### Shear modulus and lattice parameter a for a set of crystals of space group P3m1

Here we give the shear modulus and lattice parameter a of 13 crystals of space group P3m1. The values come from rev-vdW-DF2 calculations in CP2K 2026.2.

| crystal | shear modulus (GPa) | a (Å) |
|---|---|---|
| MoSeS | 31.43 | 3.2663 |
| TiSeS | 25.94 | 3.4569 |
| TaPtSnS6 | 29.60 | 3.5527 |
| ScInN2 | 46.55 | 3.5616 |
| PtSnS4 | 25.79 | 3.6497 |
| InBSbN | 42.26 | 3.6560 |
| HfSnS4 | 22.45 | 3.6709 |
| ZrHfSe2S2 | 26.67 | 3.6910 |
| HfTeSe | 22.15 | 3.8610 |
| MoSnTe4 | 8.81 | 3.8858 |
| CdHgS2 | 13.91 | 4.2058 |
| AlGaIn2Te4 | 12.91 | 4.2403 |
| ZnCd3Te4 | 13.84 | 4.5851 |

The table shows a trend. When the lattice parameter a is larger, the shear modulus is mostly lower. Compare InBSbN and TiSeS: lattice parameter a 3.6560 Å and 3.4569 Å, shear modulus 42.26 GPa and 25.94 GPa. Here the crystal with the larger lattice parameter a has the higher shear modulus, against the trend.